### Electron affinity, minimum direct gap and surface energy of films with (001) faces

The electron affinity, minimum direct gap and surface energy below were calculated for 7 films with (001) faces with LDA, using GPAW.

```
crystal	crystal structure	film	electron affinity (eV)	minimum direct gap (eV)	surface energy (J/m²)
ZnSnO3(001)	C2/m	17.4 Å	6.55	1.471	0.9
SiO2(001)	P4_12_12	8.5 Å	4.45	3.772	2.3
Al2O3(001)	C2/m	16.3 Å	3.88	3.009	1.9
ZrHfO4(001)	P2_1/c	5.3 Å	3.52	3.496	1.6
SrS(001)	rock salt	17.7 Å	2.57	2.184	0.5
RbF(001)	rock salt	13.7 Å	0.91	5.270	0.2
BaCO3(001)	Pnma	17.7 Å	0.74	3.658	0.7
```

The electron affinity ranges from 0.74 eV for BaCO3(001) to 6.55 eV for ZnSnO3(001). Surface energy and electron affinity mostly rise together: a higher surface energy usually means a larger electron affinity. Compare Al2O3(001) and ZnSnO3(001): the surface energy of Al2O3(001) is higher (1.9 J/m² against 0.9 J/m²), but its electron affinity is smaller (3.88 eV against 6.55 eV).